The numbers below are calculated, not measured. They give densities for 11 crystals of space group F-43m that contain iridium, from PBE runs in VASP. The mean atomic mass only depends on the formula. It isn't one of the calculated values.

| crystal | mean atomic mass (u) | density (g/cm³) |
|---|---|---|
| LiIrP4 | 53.8 | 6.1 |
| Na4CdIr | 66.1 | 5.1 |
| PdIrSi4 | 68.5 | 8.0 |
| PtIrSi4 | 83.3 | 9.7 |
| IrReS4 | 84.4 | 9.5 |
| GaIr4Ru | 156.6 | 16.3 |
| NaIrRe4 | 160.0 | 16.2 |
| LaCuIr4 | 161.9 | 15.1 |
| Ta4IrGe | 164.8 | 15.0 |
| Pt3Ir4 | 193.4 | 13.1 |
| Pt2Ir | 194.1 | 17.8 |

The highest density in the table belongs to Pt2Ir (17.8 g/cm³). The lowest belongs to Na4CdIr (5.1 g/cm³). Crystals with a higher mean atomic mass mostly have a higher density as well. It's a tendency, not a rule. Compare Pt3Ir4 with GaIr4Ru. Pt3Ir4 has a higher mean atomic mass (193.4 u against 156.6 u). Its density, though, is lower: 13.1 g/cm³ against 16.3 g/cm³. Each atom in Pt3Ir4 takes up 24.51 Å³, in GaIr4Ru only 16.00 Å³. So Pt3Ir4 is less dense, although its atoms are heavier. Likewise for Ta4IrGe and NaIrRe4. For Ta4IrGe the mean atomic mass is 164.8 u, for NaIrRe4 it is 160.0 u. So Ta4IrGe has the higher mean atomic mass. But the density of Ta4IrGe (15.0 g/cm³) is lower than that of NaIrRe4 (16.2 g/cm³). Volume per atom explains why Ta4IrGe is the less dense one. It is 18.27 Å³ for Ta4IrGe and 16.37 Å³ for NaIrRe4. This outweighs the heavier atoms of Ta4IrGe.